Calculated formation energy, volume per atom and density for crystals of space group P3m1

The table below lists the formation energy, volume per atom and density of 15 crystals of space group P3m1, calculated with PBEsol in Quantum ESPRESSO.

| crystal | formation energy (eV/atom) | volume per atom (Å³) | density (g/cm³) |
|---|---|---|---|
| Mg5HgTe3S3 | -0.866 | 28.0 | 3.953 |
| GaIn5P6 | -0.223 | 24.5 | 4.680 |
| Hf2MoCN2 | -1.238 | 11.1 | 12.276 |
| Hg3Te2S | -0.126 | 31.3 | 7.862 |
| HfV2WN4 | -1.124 | 9.6 | 11.228 |
| NbVC | -0.492 | 12.2 | 7.053 |
| Zr2WMo3N6 | -0.874 | 10.5 | 9.763 |
| Ga2InP3 | -0.306 | 21.8 | 4.411 |
| Zn5CoO6 | -1.316 | 11.7 | 5.699 |
| MnSiN2 | -0.668 | 9.5 | 4.871 |
| ScTiN2 | -2.044 | 10.1 | 4.965 |
| TaW2CN2 | -0.579 | 10.4 | 15.719 |
| YGa4InN6 | -0.563 | 13.0 | 6.012 |
| HgSnPbS3 | -0.356 | 23.1 | 7.468 |
| AlAsN2 | -0.271 | 13.7 | 3.946 |

A larger volume per atom mostly went together with a higher formation energy. The trend did not hold for Zn5CoO6 compared with MnSiN2. Although Zn5CoO6 had the larger volume per atom (11.7 Å³ versus 9.5 Å³), its formation energy (-1.316 eV/atom) was lower than that of MnSiN2 (-0.668 eV/atom).